For 8 crystals that contain zirconium, formation energy and volume per atom were calculated with PBEsol in Quantum ESPRESSO, and the table gives the results.

| crystal | formation energy (eV/atom) | volume per atom (Å³) |
|---|---|---|
| Ba3ZrTi2O9 (P4mm) | -3.253 | 13.347 |
| ZrHfTi2O8 (Pmm2) | -3.248 | 10.327 |
| Ba4ZrO6 (R-3c) | -2.921 | 18.028 |
| ZrTiNb2O8 (Pm) | -2.909 | 10.581 |
| ZrHfSn2O6 (R3m) | -2.556 | 14.241 |
| Zr4HfN5 (I4/m) | -1.973 | 11.704 |
| ZrNb4VN6 (P3m1) | -1.312 | 10.355 |
| ZrAs (zinc blende) | -0.398 | 26.884 |

Formation energy ranges from -3.253 eV/atom for Ba3ZrTi2O9 to -0.398 eV/atom for ZrAs. Across these crystals, volume per atom and formation energy appear unrelated. With volume per atom 10.327 Å³ for ZrHfTi2O8 and 10.355 Å³ for ZrNb4VN6, the two are close, yet their formation energies differ clearly: -3.248 eV/atom against -1.312 eV/atom.